The table lists the minimum optical phonon frequency, lattice parameter a and maximum zone-centre phonon frequency without LO shift of 7 crystals of space group Pm-3n, calculated with EAM in LAMMPS 22 Jul 2025.

| crystal | min. optical phonon at Γ (cm⁻¹) | a (Å) | max. phonon at Γ, no LO shift (cm⁻¹) |
|---|---|---|---|
| Ta3Au | 64.4 | 5.332 | 196.03 |
| Ta3Pt | 68.8 | 5.253 | 213.47 |
| PtMo3 | 90.7 | 5.043 | 339.26 |
| TaMo3 | 96.5 | 5.093 | 329.07 |
| TaW3 | 103.9 | 5.112 | 280.10 |
| AgMo3 | 128.0 | 5.099 | 323.04 |
| TiMo3 | 160.6 | 5.076 | 330.71 |

The smallest lattice parameter a, 5.043 Å, belongs to PtMo3, and the largest, 5.332 Å, to Ta3Au. Arranging the crystals by lattice parameter a reproduces their sequence by maximum zone-centre phonon frequency without LO shift backwards, in full. Splitting the table into the 4 crystals that contain molybdenum and the rest gives a mean lattice parameter a of 5.078 Å for the first group and 5.232 Å for the second.